This table gives calculated values of minimum direct gaps for 11 crystals that contain oxygen. The calculations were done with r2SCAN0 in VASP 6.6.1. The crystal structures used here had already been relaxed with PBE, which is a different method. The mean atomic mass is included for comparison. It follows from the formula rather than from the calculations.

| crystal | mean atomic mass (u) | minimum direct gap (eV) |
|---|---|---|
| MgZn2HgO4 (P3m1) | 52.5 | 1.8 |
| ZrHfGe2O8 (Pmmm) | 45.2 | 3.7 |
| GeO2 (rutile) | 34.9 | 4.3 |
| ScNbSn2O6 (Amm2) | 47.1 | 4.4 |
| LuScAlBiO6 (R3) | 55.2 | 4.7 |
| ScTaO4 (Cmmm) | 48.3 | 5.2 |
| YTaO4 (Cmmm) | 55.6 | 5.3 |
| ScAlGaBiO6 (R3) | 44.7 | 5.4 |
| MgScGaO4 (R3m) | 29.0 | 5.8 |
| LuYSc2O6 (P-6m2) | 45.0 | 5.9 |
| La2ScInO6 (R3) | 53.4 | 6.9 |

Knowing the minimum direct gap of a crystal in this table tells us little about its mean atomic mass.

These results do not show whether each crystal can be made in practice, and some of them are known only on paper.